Crystals that contain gold, calculated density of states near the Fermi level and elastic constant C11

This table holds calculated density of states near the Fermi level and elastic constant C11 for 6 crystals that contain gold. The calculations used optB88-vdW and were run in CP2K 2026.2.

```
crystal  structure  DOS within 0.2 eV of the Fermi level (states/eV per atom)  C11 (GPa)
CaCdAu2    Heusler                                                       0.39       81.3
AuSi     NiAs type                                                       0.37      125.5
Ti3AuC       Pm-3m                                                       0.54      362.6
InAu     CsCl type                                                       0.39       63.7
LiAu2    CdI2 type                                                       0.26      160.8
Sc2AgAu    Heusler                                                       0.81      128.5
```

The elastic constant C11 ranges from 63.7 GPa for InAu to 362.6 GPa for Ti3AuC. We find no clear trend of the density of states near the Fermi level with the elastic constant C11 in this set.